Here we report the electron affinity, ionisation energy and band gap for 13 films with (010) faces, all calculated with LDA using CP2K 2026.2. The calculations start from structures already relaxed with PBE.

| crystal | crystal structure | film | electron affinity (eV) | ionisation energy (eV) | band gap (eV) |
|---|---|---|---|---|---|
| AlTlAsP(010) | Pm | 6.2 Å | 4.692 | 5.29 | 0.599 |
| MgZnO2(010) | Cm | 5.0 Å | 3.972 | 5.92 | 1.948 |
| GeSnN2(010) | Ima2 | 3.9 Å | 4.254 | 5.24 | 0.988 |
| Na2S(010) | Pnma | 6.5 Å | 2.702 | 4.24 | 1.537 |
| Cs2Rb2Se3S3(010) | Cm | 8.0 Å | 3.282 | 4.34 | 1.063 |
| GaIn3Sb4(010) | Cm | 11.6 Å | 4.276 | 4.70 | 0.424 |
| SiGe(010) | Cm | 7.9 Å, H-capped | 3.253 | 4.44 | 1.187 |
| MgCd3O4(010) | Cm | 8.9 Å | 5.275 | 6.12 | 0.846 |
| Zn4TeSeS2(010) | Cm | 4.0 Å | 3.334 | 5.95 | 2.614 |
| MgGeN2(010) | Pna2_1 | 16.6 Å | 3.713 | 5.79 | 2.081 |
| Ga6As5P(010) | Cm | 12.1 Å | 4.116 | 5.00 | 0.879 |
| Sc3Al2N5(010) | Immm | 8.9 Å | 3.656 | 4.28 | 0.620 |
| SiO2(010) | Cc | 4.4 Å | 2.802 | 8.73 | 5.929 |

In most cases, a crystal whose electron affinity is larger has a smaller band gap. Compare MgZnO2(010) with Cs2Rb2Se3S3(010): MgZnO2(010) has a larger electron affinity (3.972 eV against 3.282 eV), and still its band gap is larger (1.948 eV against 1.063 eV). SiO2(010) has the largest band gap in the table, at 5.929 eV, and GaIn3Sb4(010) has the smallest, at 0.424 eV.